Longitudinal speed of sound and lattice parameter a for a set of crystals of space group Im-3m

What follows is a table of 14 crystals of space group Im-3m with their longitudinal speed of sound and lattice parameter a, each value calculated with PBEsol in Quantum ESPRESSO 7.5.

```
crystal   longitudinal speed of sound (km/s)  a (Å)
Sc4AlRu3                                 5.8  6.413
Cs3RbI4                                  2.3  8.942
Al4Ni3Pt                                 5.8  5.847
TaW7                                     5.2  6.331
Cs4ICl3                                  2.6  8.417
TiRu4Si3                                 7.3  5.867
AlRu4Si3                                 7.1  5.832
Al3Ni4Sn                                 6.0  5.870
Cs4I3Br                                  2.3  8.896
Ti3Ru4Si                                 6.9  6.010
Al4Rh3Ir                                 6.1  5.955
Sc4Al3Ru                                 6.6  6.599
Cs4IBr3                                  2.4  8.634
ScZr3Ru4                                 5.8  6.431
```

The lattice parameter a and the longitudinal speed of sound broadly run against each other here, so that a larger lattice parameter a usually comes with a lower longitudinal speed of sound. Ti3Ru4Si and Al4Ni3Pt go against the trend. With a lattice parameter a of 6.010 Å, Ti3Ru4Si lies above Al4Ni3Pt at 5.847 Å, while its longitudinal speed of sound is higher, at 6.9 km/s against 5.8 km/s. If you separate out the 4 crystals that contain iodine, their mean longitudinal speed of sound is 2.4 km/s, against 6.3 km/s for the remaining ones.